Each row of the table corresponds to one of 9 crystals of space group Pca2_1 and gives its volume per atom and lattice parameter c. The values were calculated with PET-OMat-S using UPET.

| crystal | volume per atom (Å³) | c (Å) |
|---|---|---|
| ZrSe2 | 23.593 | 6.522 |
| HfSe2 | 23.175 | 6.500 |
| ZrS2 | 20.317 | 6.196 |
| HfS2 | 19.874 | 6.160 |
| NiAsP | 14.822 | 5.622 |
| CoAsS | 14.491 | 5.577 |
| ZnSnN2 | 14.090 | 5.560 |
| ZrO2 | 11.597 | 5.135 |
| HfO2 | 11.248 | 5.085 |

The volume per atom and the lattice parameter c put the crystals in an identical order throughout the table.